Below are 16 point defects in crystals that contain sulfur. For each one the maximum shift of a host atom and defect formation energy were calculated with r2SCAN+D3(BJ), using VASP.

| crystal | crystal structure | defect | max. shift of a host atom (Å) | defect formation energy (eV) |
|---|---|---|---|---|
| HfSeS | P2_1/m | Se vacancy, cell of 23 atoms | 0.4 | 3.943 |
| TiMoSeS3 | P3m1 | Se-on-Mo antisite, cell of 24 atoms | 0.1 | 5.820 |
| NbW3SeS7 | P3m1 | S-on-W antisite (site 3 of 3), cell of 36 atoms | 0.1 | 5.700 |
| WS2 | P6_3/mmc | Ar interstitial, cell of 25 atoms | 0.4 | 3.536 |
| HfSnS4 | P3m1 | S vacancy (site 3 of 4), cell of 23 atoms | 0.1 | 4.627 |
| Hf3Se5S | P3m1 | S vacancy, cell of 35 atoms | 0.1 | 4.774 |
| TaNbPdS6 | Cm | Ta interstitial, cell of 28 atoms | 0.2 | -0.552 |
| In2SeS | P-3m1 | In vacancy (next to 1 In and 3 Se), cell of 31 atoms | 1.3 | 3.168 |
| ZrSeS | P3m1 | S-on-Se antisite, cell of 27 atoms | 0.0 | -0.421 |
| Hf3Te3Se2S | P3m1 | Se-on-S antisite, cell of 36 atoms | 0.0 | 0.452 |
| Mo4Se5S3 | P3m1 | S vacancy (site 3 of 3), cell of 35 atoms | 0.1 | 3.550 |
| ZrHf3Se3S5 | Pm | Se vacancy (site 3 of 3), cell of 35 atoms | 0.4 | 3.733 |
| W2Mo2Se7S | P3m1 | Se vacancy (site 4 of 7), cell of 35 atoms | 0.1 | 3.189 |
| WMoS4 | Pmma | W vacancy, cell of 23 atoms | 0.1 | 6.831 |
| W3MoSe5S3 | P3m1 | S vacancy (site 3 of 3), cell of 35 atoms | 0.1 | 3.825 |
| WSeS | Pm | Se vacancy (site 4 of 4), cell of 23 atoms | 0.1 | 2.921 |

In this table, knowing the defect formation energy does not tell us much about the maximum shift of a host atom. The In vacancy in In2SeS and the Se vacancy in W2Mo2Se7S have nearly the same defect formation energy, 3.168 eV and 3.189 eV. Their maximum shift of a host atom differs clearly: 1.3 Å against 0.1 Å. The W vacancy in WMoS4 has the highest defect formation energy in the table, 6.831 eV. The lowest defect formation energy belongs to the Ta interstitial in TaNbPdS6, with -0.552 eV.

The defect energies are for neutral defects. Atoms that are added or removed are exchanged with the pure elements.